Using UPET at the PET-MAD-S 1.6 level, I obtained the mean nearest-neighbour distance, elastic constant C12 and minimum optical phonon frequency of 10 crystals of space group P4mm that contain molybdenum, as listed below. Unlike the other columns, the mean atomic mass comes from the formula and not from any calculation.

| crystal | mean atomic mass (u) | mean nearest-neighbour distance (Å) | C12 (GPa) | min. optical phonon at Γ (cm⁻¹) |
|---|---|---|---|---|
| Nb2Mo2Si7Ge | 53.9 | 2.6000 | 95.31 | 105 |
| WMoSi2Ge2 | 80.2 | 2.6132 | 103.75 | 134 |
| ReMoO6 | 47.3 | 1.8157 | 207.03 | -29 |
| MoTeO6 | 39.9 | 1.8505 | 204.04 | -131 |
| PtRhMo2 | 122.5 | 2.6934 | 112.08 | 57 |
| TiMoGe2 | 72.3 | 2.6591 | 73.39 | 131 |
| Ta2Mo2Si7Ge | 68.6 | 2.6019 | 116.42 | 86 |
| Ti2Al10W3Mo | 63.3 | 2.6921 | 175.90 | 59 |
| Ta3WMo4N4 | 97.2 | 2.1817 | 219.52 | 58 |
| Mo2Si3Ge | 58.1 | 2.5765 | 104.16 | 166 |

Among these crystals, the elastic constant C12 of Ta3WMo4N4 is highest, at 219.52 GPa, while that of TiMoGe2 is lowest, at 73.39 GPa. Crystals with a higher elastic constant C12 mostly have a lower minimum optical phonon frequency. One counterexample is Ti2Al10W3Mo compared with PtRhMo2. Its elastic constant C12 is higher (175.90 GPa versus 112.08 GPa), while its minimum optical phonon frequency is higher (59 cm⁻¹ versus 57 cm⁻¹). The 5 crystals that contain germanium have a mean elastic constant C12 of 98.61 GPa. For the others the mean is 183.71 GPa.

In the table I list one phonon frequency as negative. That is how an imaginary frequency is written, and it means the structure is not stable in this form.